## Calculated values of formation energy and minimum optical phonon frequency for crystals of three elements

This table collects our rVV10 results for the formation energy and minimum optical phonon frequency of 11 crystals of three elements. We run all calculations in VASP 6.6.1.

```
crystal,formation energy (eV/atom),min. optical phonon at Γ (cm⁻¹)
ZnSnO2 (P4mm),-1.279,144
HfTeS (P3m1),-1.202,82
TaWS4 (P-6m2),-1.002,19
MgGa2Se4 (R-3m),-0.747,35
ZnPbS2 (P6_3mc),-0.673,19
PtMoS4 (P-6m2),-0.384,22
ZnPbTe2 (P6_3mc),-0.315,18
Ga2Te2Se (R-3m),-0.196,-85
Pb2TeO (P-4m2),-0.170,-173
GeSnN2 (R-3m),0.481,-148
InBP2 (P-6m2),0.951,-199
```

As a tendency, the table pairs a higher formation energy with a lower minimum optical phonon frequency. PtMoS4 and TaWS4 go against this tendency. The formation energy of PtMoS4 is higher (−0.384 eV/atom against −1.002 eV/atom), yet its minimum optical phonon frequency is higher (22 cm⁻¹ against 19 cm⁻¹). Averaged over the 4 crystals that contain sulfur, the formation energy is −0.815 eV/atom, against −0.182 eV/atom for the remaining crystals. Negative values in the phonon table stand for imaginary frequencies. They tell us that this form of the structure is not stable.